### Calculated formation energy and lattice parameter a for crystals of space group I-42d that contain sulfur

Each row of the table is one of 8 crystals of space group I-42d that contain sulfur, and the columns give the formation energy and lattice parameter a. All values come from calculations with BEEF-vdW, run in VASP 6.6.1.

| crystal | formation energy (eV/atom) | a (Å) |
|---|---|---|
| LiGaS2 | -1.1218 | 5.585 |
| GaCuS2 | -0.6363 | 5.412 |
| ScCuS2 | -1.2347 | 5.499 |
| CuInS2 | -0.5381 | 5.617 |
| GaAuS2 | -0.3940 | 5.768 |
| TlAgS2 | -0.1669 | 6.046 |
| AgGaS2 | -0.5696 | 5.860 |
| InAgS2 | -0.4841 | 6.007 |

The lattice parameter a ranges from 5.412 Å for GaCuS2 to 6.046 Å for TlAgS2. There is a tendency, with some exceptions, for the lattice parameter a to be larger in crystals where the formation energy is higher. Not every pair follows the trend. GaCuS2, whose formation energy is higher than that of LiGaS2 (-0.6363 eV/atom versus -1.1218 eV/atom), has a lattice parameter a of 5.412 Å, which is smaller than the 5.585 Å found for LiGaS2. Among the crystals, 3 contain silver. Their mean lattice parameter a is 5.971 Å, compared with 5.576 Å for the others.